# Crystals of space group F-43m: formation energy and volume per atom

Calculated values (SevenNet-0, SevenNet 0.13.0) of the formation energy and volume per atom are tabulated for 11 crystals of space group F-43m.

```
crystal	formation energy (eV/atom)	volume per atom (Å³)
Sc4ZnCdO8	-2.9012	12.9
SrDyPbSbO6	-2.2850	14.8
BaNaHfBiO6	-2.2574	14.8
BaNaZrBiO6	-2.1896	15.1
BaNaTiBiO6	-2.0882	13.9
KSrLaTeO6	-1.9800	15.5
ZnGa4CdO8	-1.7262	11.4
CuSO4	-0.9694	20.0
TiAl2Ru	-0.5632	14.7
Zn2GaPt	-0.2954	15.3
NiCu2Ag	0.1958	13.1
```

In this set, the volume per atom and the formation energy appear unrelated. Split by whether they contain zinc, the crystals give mean volumes per atom of 13.2 Å³ (3 crystals) and 15.2 Å³ (the rest). The volume per atom of SrDyPbSbO6 (14.8 Å³) is close to that of TiAl2Ru (14.7 Å³). Their formation energies, −2.2850 eV/atom and −0.5632 eV/atom, differ clearly. Volume per atom: maximum for CuSO4 (20.0 Å³), minimum for ZnGa4CdO8 (11.4 Å³).